The ionisation energy, band gap and surface energy of films with (10-10) faces that contain phosphorus compared

In the table that follows, each of 7 films with (10-10) faces that contain phosphorus is listed with its ionisation energy, band gap and surface energy, as calculated in VASP 6.6.1 with r2SCAN.

```
crystal            crystal structure    film  ionisation energy (eV)  band gap (eV)  surface energy (J/m²)
Na3P(10-10)                 P6_3/mmc   4.3 Å                   2.224          0.223                    0.5
BP(10-10)                   wurtzite  16.5 Å                   5.047          0.626                    1.6
In6SbAs2P3(10-10)               P31m   6.5 Å                   5.381          1.175                    0.6
Ga2InP3(10-10)                P6_3mc   6.8 Å                   5.320          1.481                    0.7
GaP(10-10)                  wurtzite  16.6 Å                   5.421          1.643                    0.8
AlP(10-10)                  wurtzite  16.7 Å                   5.901          2.153                    0.9
Mg4PBr5(10-10)                 P-62m   6.8 Å                   5.949          3.123                    0.1
```

The surface energy is highest for BP(10-10), at 1.6 J/m², and lowest for Mg4PBr5(10-10), at 0.1 J/m². In this set of crystals, knowing the surface energy tells us little about the ionisation energy.